The table below lists the lattice parameter c, lattice parameter b and mean nearest-neighbour distance of 18 crystals of space group Pmn2_1 that contain silicon, all calculated with r2SCAN in GPAW 26.7.0.

| crystal | c (Å) | b (Å) | mean nearest-neighbour distance (Å) |
|---|---|---|---|
| TiPtSiGe | 5.256 | 6.019 | 2.512 |
| TiCoSiGe | 4.959 | 5.701 | 2.401 |
| PdIrSi2 | 6.075 | 5.454 | 2.395 |
| TaIr2MoSi2 | 7.196 | 6.343 | 2.451 |
| NiRuSiGe | 6.291 | 5.511 | 2.363 |
| PtRuSiGe | 6.448 | 5.665 | 2.446 |
| Ag2SiSn | 6.675 | 6.416 | 2.681 |
| TiNiSiGe | 5.046 | 5.635 | 2.415 |
| ZrTiSi2 | 5.171 | 6.754 | 2.536 |
| TiPdSiGe | 5.142 | 5.978 | 2.546 |
| ZrHfSi2 | 5.274 | 6.944 | 2.592 |
| Pd2SiSn | 6.287 | 6.220 | 2.541 |
| CdCu2SiO4 | 5.658 | 5.229 | 1.798 |
| Ti2PdPtSi2 | 7.376 | 6.352 | 2.480 |
| ZrIr2MoSi2 | 7.329 | 6.479 | 2.498 |
| NiIrSi2 | 5.893 | 5.233 | 2.352 |
| Si3Sn | 6.980 | 6.672 | 2.406 |
| Cu2HgSiO4 | 5.742 | 5.171 | 1.809 |

Among these crystals, the largest lattice parameter b belongs to ZrHfSi2 (6.944 Å) and the smallest lattice parameter b to Cu2HgSiO4 (5.171 Å). On the whole, a larger mean nearest-neighbour distance goes with a larger lattice parameter b in this table. An exception to the tendency is found in TiPdSiGe and Si3Sn, where the mean nearest-neighbour distance is larger for TiPdSiGe (2.546 Å versus 2.406 Å) while the lattice parameter b of TiPdSiGe is smaller (5.978 Å versus 6.672 Å).